This entry collects density, maximum zone-centre phonon frequency without LO shift and formation energy for 16 crystals that contain tantalum. None of the values is measured: I calculated all of them in SevenNet 0.13.0 with SevenNet-l3i5.

| crystal | structure | density (g/cm³) | max. phonon at Γ, no LO shift (cm⁻¹) | formation energy (eV/atom) |
|---|---|---|---|---|
| Ta2NbWP4 | P3m1 | 10.100 | 436 | −0.903 |
| Ta2Nb3P5 | C2/m | 8.097 | 362 | −0.705 |
| Ta8Ag2O21 | C2/m | 9.178 | 887 | −2.520 |
| TaVS5 | I4mm | 2.920 | 486 | −0.347 |
| TaMn2Al | Heusler | 9.811 | 322 | −0.342 |
| ScTaO4 | Pmn2_1 | 4.029 | 954 | −3.120 |
| ScTaGe2O6 | Fm-3m | 5.992 | 894 | −1.947 |
| TaCoIrSi2 | Cmme | 11.705 | 578 | −0.522 |
| HfTaC | P3m1 | 13.558 | 557 | −0.644 |
| TaSiC2 | P6_3mc | 7.809 | 742 | −0.015 |
| Ta8C5 | R-3m | 14.476 | 623 | −0.599 |
| LuYZrTa | Pmm2 | 8.969 | 141 | 0.247 |
| TaMo | CsCl type | 13.584 | 158 | −0.238 |
| TaNb3O8 | Cmmm | 6.638 | 606 | −2.463 |
| LuTaO4 | Pmn2_1 | 5.452 | 938 | −3.187 |
| YTaSi2O8 | I-4m2 | 5.549 | 1036 | −2.939 |

No crystal here exceeds the formation energy of LuYZrTa, which is 0.247 eV/atom, and none falls below that of LuTaO4, which is −3.187 eV/atom. I see a general tendency for the formation energy to be lower in crystals whose maximum zone-centre phonon frequency without LO shift is higher. Compare TaSiC2 and Ta2Nb3P5. Although the maximum zone-centre phonon frequency without LO shift of TaSiC2 (742 cm⁻¹) is higher than that of Ta2Nb3P5 (362 cm⁻¹), the formation energy of TaSiC2 (−0.015 eV/atom) is higher than that of Ta2Nb3P5 (−0.705 eV/atom). The 6 crystals that contain oxygen have a mean formation energy of −2.696 eV/atom. The others average −0.407 eV/atom.